Films that contain indium and their calculated work function and density of states near the Fermi level

For this numerical experiment the work function and density of states near the Fermi level of 7 films that contain indium were calculated with PBE, using GPAW 26.7.0, and the results are collected in the following table. The geometries entering the calculations had been obtained earlier by relaxation with PBEsol.

```
crystal,film,work function (eV),DOS within 0.2 eV of the Fermi level (states/eV per atom)
InAg(110),"10 Å, Ag at the surface",4.17,0.329
InCu4Ag2Sn(100),"9 Å, In at the surface",4.52,0.395
In2Au(110),"9 Å, Au at the surface",4.25,0.398
AlGa2InCu2(110),"8 Å, In at the surface",4.39,0.433
Sc5Ga6In9(111),"13 Å, Ga at the surface",3.99,0.479
Sr5Al3Ga5In2(11-20),"11 Å, In at the surface",3.75,0.776
Sc2In(10-10),"9 Å, Sc at the surface",3.70,0.940
```

The work function and the density of states near the Fermi level broadly move in opposite directions, so that crystals whose work function is larger usually have a lower density of states near the Fermi level. An exception to the trend appears when AlGa2InCu2(110) is compared with InAg(110). The work function of AlGa2InCu2(110), 4.39 eV, is larger than that of InAg(110), 4.17 eV, and still its density of states near the Fermi level is higher, 0.433 states/eV per atom against 0.329 states/eV per atom. Of all the crystals listed, Sc2In(10-10) shows the highest density of states near the Fermi level (0.940 states/eV per atom) and InAg(110) the lowest (0.329 states/eV per atom).